Results for crystals of space group P312 that contain molybdenum: volume per atom, band gap and formation energy

For 9 crystals of space group P312 that contain molybdenum, the volume per atom, band gap and formation energy were calculated with PBE in VASP. The results are given in the following table. The mean atomic mass listed in the table is obtained from the formula and not from the calculations.

| crystal | volume per atom (Å³) | band gap (eV) | mean atomic mass (u) | formation energy (eV/atom) |
|---|---|---|---|---|
| Al7Pt3WMo | 15.294 | 0.00 | 87.8 | -0.41 |
| Al7Ir3WMo | 14.966 | 0.00 | 87.1 | -0.35 |
| Al7Rh3WMo | 14.928 | 0.00 | 64.8 | -0.37 |
| Al7Ni3WMo | 14.116 | 0.00 | 53.7 | -0.19 |
| MoGePbO6 | 13.904 | 0.75 | 52.4 | -1.68 |
| CdMoSnO6 | 13.314 | 1.86 | 47.0 | -1.58 |
| Al10WMo | 15.469 | 0.00 | 45.8 | -0.20 |
| BaMoGeO6 | 15.025 | 1.66 | 44.7 | -2.15 |
| CaMoGeO6 | 12.774 | 1.89 | 33.9 | -2.14 |

At 15.469 Å³, the volume per atom of Al10WMo is the largest in this set. That of CaMoGeO6, at 12.774 Å³, is the smallest. The volume per atom tends to decrease as the band gap increases. Crystals whose band gap is larger mostly show a smaller volume per atom. One exception is BaMoGeO6, compared with Al7Ni3WMo. Although the band gap of BaMoGeO6 is larger (1.66 eV against 0.00 eV), its volume per atom (15.025 Å³) is larger than that of Al7Ni3WMo (14.116 Å³).

The calculations say nothing about whether these crystals can be made, and some of them have so far existed only on paper.